### Band gaps for a set of crystals of space group Pnna

Table contents: band gaps of 6 crystals of space group Pnna, from PBE calculations performed with SIESTA. Input structures were relaxed with PBEsol in a separate step. The mean atomic mass is not a calculated quantity. It follows directly from the chemical formula.

| crystal | mean atomic mass (u) | band gap (eV) |
|---|---|---|
| NbAsO4 | 38.64 | 2.3 |
| NbSbO4 | 46.44 | 2.4 |
| InCl2 | 61.91 | 2.6 |
| NbBiO4 | 60.98 | 2.9 |
| AlCl2 | 32.63 | 3.4 |
| GaCl2 | 46.87 | 3.5 |

Mean atomic mass and band gap show no systematic correlation here. For NbAsO4 2.3 eV, NbSbO4 2.4 eV, NbBiO4 2.9 eV, where a single element is replaced by its heavier homologue, the band gap rises at every step. Among the listed crystals, band gap is largest for GaCl2 (3.5 eV) and smallest for NbAsO4 (2.3 eV).

Calculations with PBE tend to give band gaps smaller than experiment.